I calculated the change in volume per atom and distance to the site's neighbours of 10 point defects in crystals that contain zirconium with MACE-MPA-0+D3(BJ) in MACE, and the table below lists the results.

| crystal | crystal structure | defect | change in volume (%) | mean distance to neighbours (Å) |
|---|---|---|---|---|
| Ba2ZrSnO6 | P4/mmm | Ga-doped, cell of 40 atoms | −0.9 | 2.065 |
| ZrSnSe2S2 | P3m1 | Sb-doped, cell of 24 atoms | 0.2 | 2.649 |
| BaZr2SnO6 | Pmm2 | Al-doped, cell of 40 atoms | 0.3 | 1.886 |
| Zr2SN2 | P6_3/mmc | As-doped, cell of 30 atoms | 0.8 | 2.997 |
| ZrHfO4 | Pmmn | Ta-doped, cell of 48 atoms | −0.4 | 1.956 |
| ZrTiSn2S8 | P3m1 | In-doped, cell of 36 atoms | −0.5 | 2.611 |
| ZrSn2S6 | P-3m1 | Hf-doped, cell of 36 atoms | −0.1 | 2.537 |
| ZrSn2SeS5 | P3m1 | 2.86% As | 0.5 | 2.669 |
| ZrSiC2 | R3m | Al-doped, cell of 28 atoms | 1.3 | 2.162 |
| ZrO2 | Pnma | 12.5% N | 1.4 | 2.149 |

The distance to the site's neighbours ranges from 1.886 Å for Al-doped BaZr2SnO6 to 2.997 Å for As-doped Zr2SN2. Knowing the distance to the site's neighbours of a crystal in this table tells me little about its change in volume per atom.